**Films that contain cobalt, surface energy and mean nearest-neighbour distance**

Calculated surface energy and mean nearest-neighbour distance for 15 films that contain cobalt (PET-OMat-S, UPET 0.3.1).

\begin{tabular}{lrrrr}
\hline
crystal & crystal structure & film & surface energy (J/m²) & mean nearest-neighbour distance (Å) \\
\hline
CoN(110) & zinc blende & 4.5 Å & 1.207 & 1.7718 \\
CoNiSi2(100) & Pmn2\_1 & 9.4 Å & 1.913 & 2.2526 \\
CoPtSi2(010) & Pmc2\_1 & 11.8 Å & 1.961 & 2.2943 \\
Co2NiSi6(10-10) & P-3m1 & 9.8 Å & 1.729 & 2.2960 \\
VCoSi(010) & Pnma & 5.3 Å & 2.813 & 2.3013 \\
CeFeCoP2(100) & I-4m2 & 7.5 Å & 1.446 & 2.3346 \\
FeCo2Ni(100) & I-4m2 & 3.5 Å & 2.460 & 2.3452 \\
MnFe2Co(010) & Imm2 & 4.0 Å & 2.361 & 2.3527 \\
CoCu(11-20) & WC type & 12.3 Å & 1.959 & 2.4164 \\
NbCoSn(110) & half-Heusler & 4.2 Å & 1.752 & 2.4192 \\
Al3CoNi2(100) & Cmmm & 8.1 Å & 1.629 & 2.4399 \\
FeCo4(001) & Immm & 18.9 Å & 2.417 & 2.4403 \\
Al6Co(010) & Immm & 7.5 Å & 0.992 & 2.5179 \\
FeCoPt2(110) & Pmmm & 6.5 Å & 1.748 & 2.5964 \\
CoPt3(111) & Cu3Au type & 6.6 Å & 1.612 & 2.6943 \\
\hline
\end{tabular}

Range of surface energy: from 0.992 J/m² for Al6Co(010) up to 2.813 J/m² for VCoSi(010). The surface energy does not follow the mean nearest-neighbour distance in any obvious way across these crystals. Although CoPtSi2(010) and VCoSi(010) are close in mean nearest-neighbour distance, at 2.2943 Å and 2.3013 Å, their surface energies of 1.961 J/m² and 2.813 J/m² are well apart.